**Table of maximum zone-centre phonon frequency without LO shift and mean nearest-neighbour distance for crystals that contain gallium**

Calculations with PET-MAD-S 1.6 in UPET supplied the maximum zone-centre phonon frequency without LO shift and mean nearest-neighbour distance shown below for 11 crystals that contain gallium. Unlike the other columns, the mean atomic mass comes from the formula rather than from the calculations.

```
crystal,mean atomic mass (u),"max. phonon at Γ, no LO shift (cm⁻¹)",mean nearest-neighbour distance (Å)
Zr2GaSb3 (P-4m2),103,188.3,2.92
Sc3GaP4 (Cm),41,356.8,2.47
BaNaGaF6 (P312),38,531.4,2.02
GaAuS2 (P3m1),83,406.2,2.25
GaIn3Sb4 (Pmm2),113,201.3,2.75
GaAuS2 (I-42d),83,352.6,2.35
GaIn2Sb2P (C2/m),96,464.9,2.63
GaInGeS4 (I-4m2),55,328.6,2.46
GaInS2 (P4/mmm),62,234.2,2.72
NbGaBr6 (R-3),80,208.4,2.60
Nb3Ga3N8 (Pm),43,902.9,1.93
```

No crystal in the table exceeds the maximum zone-centre phonon frequency without LO shift of Nb3Ga3N8, which is 902.9 cm⁻¹, and none falls below that of Zr2GaSb3, which is 188.3 cm⁻¹. A higher maximum zone-centre phonon frequency without LO shift generally goes with a smaller mean nearest-neighbour distance in this table, with some exceptions. Compared with GaAuS2 (I-42d), GaIn2Sb2P has the higher maximum zone-centre phonon frequency without LO shift (464.9 cm⁻¹ against 352.6 cm⁻¹) and yet the larger mean nearest-neighbour distance (2.63 Å against 2.35 Å).